Crystals that contain silicon: minimum direct gaps

The table lists the minimum direct gaps of 11 crystals that contain silicon, calculated with AM05 in VASP. A prior PBEsol relaxation fixes the structures used here. The mean atomic mass column reflects the formula of each crystal, not a computed value.

```
crystal	structure	minimum direct gap (eV)	mean atomic mass (u)
Si4Sn	C2	1.036	46.21
Si3Ge3N8	R3	3.182	29.59
ZrSiO4	I4_1/a	4.338	30.55
SnSiO4	Cmmm	2.133	35.13
SiGeO4	C222_1	4.237	27.45
SiGe	zinc blende	1.591	50.36
SiGe	P6_3/mmc	0.652	50.36
GeSiC2	R3m	1.955	31.18
Li2WSiO6	P4/m	2.300	32.18
Si7Ge	Cm	0.613	33.65
SiGe	wurtzite	0.421	50.36
```

A higher mean atomic mass usually goes with a smaller minimum direct gap in this set. SiGe (zinc blende) and Si7Ge go the other way. SiGe (zinc blende) has the higher mean atomic mass, 50.36 u against 33.65 u, and still its minimum direct gap is larger, 1.591 eV against 0.613 eV.